For 11 crystals of space group I4/mmm, the density, mean nearest-neighbour distance, formation energy and elastic constant C11 were calculated with PET-OMat-S using UPET 0.3.1, and the results are given below.

```
crystal	density (g/cm³)	mean nearest-neighbour distance (Å)	formation energy (eV/atom)	C11 (GPa)
Pt5Ir4	21.323	2.750	0.0727	392.2
Mn2Co3Pt2	13.140	2.480	-0.0541	400.4
Nb2Cr2C3	6.911	2.068	-0.0933	432.6
V8Pt	8.172	2.561	-0.1984	291.3
Mg8SiGe2Sn	2.943	2.788	-0.2077	94.4
HfMo2Si2	8.656	2.506	-0.3177	153.3
Hf4As4C	7.312	2.506	-0.3744	135.8
TiAl3	3.376	2.715	-0.3950	181.9
Nb2MoN3	8.241	2.136	-0.6557	345.7
ZrRu2Si2	7.392	2.507	-0.7654	292.2
Nb2CrN3	7.402	2.114	-0.7683	422.8
```

Among these crystals, the elastic constant C11 is highest for Nb2Cr2C3 (432.6 GPa) and lowest for Mg8SiGe2Sn (94.4 GPa). The elastic constant C11 and the mean nearest-neighbour distance tend to move in opposite directions: a higher elastic constant C11 usually goes with a smaller mean nearest-neighbour distance. Pt5Ir4 goes against this tendency: its elastic constant C11 is higher than that of HfMo2Si2 (392.2 GPa against 153.3 GPa), yet its mean nearest-neighbour distance is larger (2.750 Å against 2.506 Å). V8Pt and Hf4As4C form another exception: V8Pt has the higher elastic constant C11 (291.3 GPa against 135.8 GPa), but its mean nearest-neighbour distance of 2.561 Å is larger than the 2.506 Å of Hf4As4C. Taking the 3 crystals that contain niobium separately, their mean elastic constant C11 is 400.4 GPa, compared with 242.7 GPa for the remaining crystals.